### Calculated volume per atom, maximum zone-centre phonon frequency without LO shift and minimum optical phonon frequency of crystals that contain gallium

The values in the table were not taken from experiment but calculated with PBE in VASP 6.6.1: they gave the volume per atom, maximum zone-centre phonon frequency without LO shift and minimum optical phonon frequency of 12 crystals that contain gallium. The mean atomic mass in the table was not a result of the calculations but followed directly from the formula.

```
crystal,structure,volume per atom (Å³),"max. phonon at Γ, no LO shift (cm⁻¹)",min. optical phonon at Γ (cm⁻¹),mean atomic mass (u)
GaAuTeSe,P4/mmm,23.03,172,-59.45,118.3
Ga2Au,antifluorite,19.90,136,129.80,112.1
Ga2In3,I4/mmm,24.13,117,31.06,96.8
AlGa3InSb5,Imm2,31.35,310,35.48,96.0
AlGaBiAs,Pmm2,28.23,308,53.91,95.2
Ga3Ag2,P-3m1,19.62,152,42.90,85.0
LaGaO3,R-3c,12.19,661,24.42,51.3
Al2Ga3InP6,Pm,21.69,426,63.29,47.0
Ga3AlN4,P-43m,11.48,675,185.94,36.5
YAl3Ga2N6,P3m1,12.16,804,41.39,32.8
GaAlN2,P-6m2,10.79,658,-322.39,31.2
Al2GaN3,Cmc2_1,11.00,706,173.66,27.6
```

We found no clear connection between mean atomic mass and minimum optical phonon frequency among these crystals. In this set, the minimum optical phonon frequency ranged from -322.39 cm⁻¹ for GaAlN2 to 185.94 cm⁻¹ for Ga3AlN4.

Some phonon frequencies in the table were given with a minus sign. By convention this marked them as imaginary, and an imaginary frequency showed that the structure was not stable in this form. Whether all of these crystals can actually be made was not settled by the calculations, and some of them exist only on paper.